# Formation energy and net spin moment per atom of crystals that contain cobalt

PBE calculations in VASP 6.6.1 supplied the formation energy and net spin moment per atom of the 14 crystals that contain cobalt in the following table.

| crystal | structure | formation energy (eV/atom) | net moment per atom (μB) |
|---|---|---|---|
| La4MgCo | F-43m | -0.117 | 0.00 |
| TaCoAs | Pnma | -0.414 | 0.00 |
| HfCoB | Pmma | -0.668 | 0.00 |
| La2Co2Pt4P3 | I4_1/amd | -0.924 | 0.00 |
| Hf9Cr4Co | P6_3/mmc | -0.059 | 0.01 |
| Zn5Co7BC2 | Pmma | -0.005 | 0.03 |
| Ga6Co7Ge2 | Fd-3m | -0.207 | 0.04 |
| Ti2TaCo8W | P3m1 | -0.195 | 0.34 |
| Ca4Co13B4 | Cmmm | 0.108 | 0.68 |
| Co5NiAg6 | P3m1 | 0.289 | 0.76 |
| ZnFeCoSi | F-43m | 0.025 | 0.91 |
| Mn3Co20C6 | Fm-3m | 0.099 | 0.94 |
| Fe2Co5NiPt8 | I-42m | -0.084 | 1.11 |
| FeCoNiPd | R3m | 0.068 | 1.34 |

- No crystal in the table exceeds Co5NiAg6 in formation energy (0.289 eV/atom), and none falls below La2Co2Pt4P3 (-0.924 eV/atom).
- On the whole, the formation energy is higher where the net spin moment per atom is larger.
- Fe2Co5NiPt8 and Ca4Co13B4 do not fit the pattern. With 1.11 μB, Fe2Co5NiPt8 has a larger net spin moment per atom than Ca4Co13B4 with 0.68 μB, yet the formation energy of Fe2Co5NiPt8 (-0.084 eV/atom) is lower than that of Ca4Co13B4 (0.108 eV/atom).
- The 3 crystals that contain nickel have a mean formation energy of 0.091 eV/atom, the remainder one of -0.214 eV/atom.